Calculated band gap and surface energy across films with (10-10) faces

For 6 films with (10-10) faces, the table gives the band gap and surface energy that the unnamed code yields at the r2SCAN+D4 level.

```
crystal        crystal structure   film  band gap (eV)  surface energy (J/m²)
LaCuO2(10-10)               R-3m  7.8 Å          0.000                    1.8
GaCuO2(10-10)               R-3m  5.1 Å          0.000                    1.7
CdS(10-10)              wurtzite  7.1 Å          2.023                    0.5
AlP(10-10)              wurtzite  6.7 Å          2.164                    1.0
CdTe(10-10)             wurtzite  4.0 Å          2.165                    0.3
In2S3(10-10)                R-3c  3.8 Å          2.310                    0.3
```

Crystals with a higher surface energy mostly have a smaller band gap. An exception is AlP(10-10), whose surface energy of 1.0 J/m² is higher than that of CdS(10-10) (0.5 J/m²), while its band gap, 2.164 eV, is larger than that of CdS(10-10), 2.023 eV.